Here are outward shift of the neighbours, maximum shift of a host atom and defect formation energy for 9 point defects in crystals that contain arsenic. None of these are measured. They were calculated with PBEsol in the unnamed plane-wave code.

```
crystal      crystal structure                                                                                 defect  mean outward shift of neighbours (Å)  max. shift of a host atom (Å)  defect formation energy (eV)
Al4As3P                   Amm2                                       P-on-As antisite (site 2 of 2), cell of 64 atoms                                 -0.06                           0.06                        -0.278
TaNb7As2P6                  Cm                                             Nb vacancy (site 2 of 7), cell of 31 atoms                                 -0.06                           0.11                         4.520
Ga4In3Sb6As                 Cm                                      Ga-on-In antisite (site 3 of 3), cell of 28 atoms                                 -0.13                           0.15                        -0.139
CdPbAs2                  I-42d                                                    As-on-Cd antisite, cell of 32 atoms                                 -0.10                           0.15                         1.102
Ca4In4SbAs3                R3m                                                           As vacancy, cell of 23 atoms                                  0.03                           0.18                         2.241
In3AsP2                   Imm2                              P-on-In antisite (next to 1 As and 3 P), cell of 30 atoms                                 -0.12                           0.18                         2.202
In2CdSiAs4               I-42m                                                    In-on-Si antisite, cell of 32 atoms                                  0.21                           0.22                         0.598
Mg2AsI                    P3m1  Mg vacancy (4-fold site), −0.75% biaxial strain in the (0001) plane, cell of 35 atoms                                  0.23                           0.23                         1.607
NaScZn4As4                P2/m                                             Zn vacancy (7-fold site), cell of 29 atoms                                 -0.13                           0.24                         1.335
```

The As vacancy in Ca4In4SbAs3 and the P-on-In antisite in In3AsP2 have nearly the same defect formation energy: 2.241 eV and 2.202 eV. Their outward shift of the neighbours differs clearly: 0.03 Å against -0.12 Å. Defect formation energy does not tell us much about outward shift of the neighbours here. There is no clear pattern.

The defects are neutral. Their energies are for atoms exchanged with the pure elements.